**Point defects in crystals that contain indium: distance to the site's neighbours, change in volume per atom and maximum gap near the Fermi level**

Using LDA as implemented in CP2K 2026.2, the distance to the site's neighbours, change in volume per atom and maximum gap near the Fermi level were computed for 20 point defects in crystals that contain indium. The table summarizes these values.

```
crystal,crystal structure,defect,mean distance to neighbours (Å),change in volume (%),max. gap near the Fermi level (eV)
AlGaIn2O6,P-6m2,16.7% F,1.961,6.265,0.961
InAlN2,P3m1,"O-doped, cell of 36 atoms",2.093,0.722,0.760
Y2Sc5InN8,C222,10% Ti,2.166,-1.286,0.293
GaInN2,R3m,"Cd-doped, cell of 28 atoms",2.171,-0.042,0.245
Sc2Al2InN5,R3m,6.67% O,2.198,-0.131,1.265
Ga4InP5,R3m,25% Zn,2.340,-0.882,0.770
Ga4In4Se7S,P3m1,8.33% Zn,2.412,-1.349,0.285
YScInN3,C2/m,25% Cd,2.453,0.357,1.104
GaIn2P3,P3m1,"Cd-doped, cell of 24 atoms",2.484,-0.443,0.389
Al2GaInP4,P-42m,"Sn-doped, cell of 32 atoms",2.489,-0.213,1.403
AlGaIn2P4,P-4m2,12.5% Sn,2.526,0.496,1.086
AlInP2,P-4m2,25% Ge,2.527,2.780,0.242
AlIn3As2P2,Pmm2,16.7% Hg,2.548,-0.473,0.294
AlGaIn3P5,Imm2,10% Se,2.610,2.187,0.788
ZnIn2Se4,I-4,"10% Cd, +0.75% biaxial strain in the (001) plane",2.618,-0.612,0.876
AlInS3,R-3,25% Cd,2.662,0.165,1.477
Al5InSb6,Pm,16.7% Sn,2.666,0.045,0.544
Al2GaIn2Sb5,Cm,16.7% Hg,2.745,-0.404,0.349
InSbTe2S,R3m,"Br-doped, cell of 35 atoms",3.063,2.416,0.283
InTlSe2,I4/mcm,12.5% Mg,3.267,-0.440,0.742
```

- Among the crystals in the table, AlInS3 with 25% Cd has the largest maximum gap near the Fermi level, at 1.477 eV, and AlInP2 with 25% Ge the smallest, at 0.242 eV.
- Sorting the crystals by maximum gap near the Fermi level reveals no consistent pattern in their change in volume per atom.
- Little separates Ga4In4Se7S with 8.33% Zn and Br-doped InSbTe2S in maximum gap near the Fermi level (0.285 eV and 0.283 eV), but their change in volume per atom clearly differs, at -1.349 % and 2.416 % respectively.
- The mean maximum gap near the Fermi level is 0.392 eV among the 3 crystals that contain antimony and 0.764 eV among those that do not.